The table lists volume per atom, transverse speed of sound and longitudinal speed of sound for 9 crystals of space group P3m1, calculated with PBE in the unnamed code.

| crystal | volume per atom (Å³) | transverse speed of sound (km/s) | longitudinal speed of sound (km/s) |
|---|---|---|---|
| CdHg2Se3 | 30.4 | 1.4 | 3.0 |
| Cd2TeS | 30.9 | 1.6 | 3.4 |
| SiSn7 | 34.5 | 2.0 | 3.6 |
| Zn6TeSe4S | 24.0 | 2.3 | 4.2 |
| AlRh | 14.5 | 2.8 | 5.5 |
| MgZn2O3 | 12.3 | 3.1 | 6.3 |
| ZrSnC2 | 16.5 | 3.1 | 6.0 |
| Al3AsP2 | 21.7 | 4.0 | 7.0 |
| B2PN | 8.9 | 7.7 | 12.1 |

A larger volume per atom mostly comes with a lower longitudinal speed of sound. Compare SiSn7 with CdHg2Se3: the volume per atom of SiSn7 is larger at 34.5 Å³ (against 30.4 Å³), but its longitudinal speed of sound of 3.6 km/s is higher than the 3.0 km/s of CdHg2Se3. The volume per atom ranges from 8.9 Å³ for B2PN to 34.5 Å³ for SiSn7.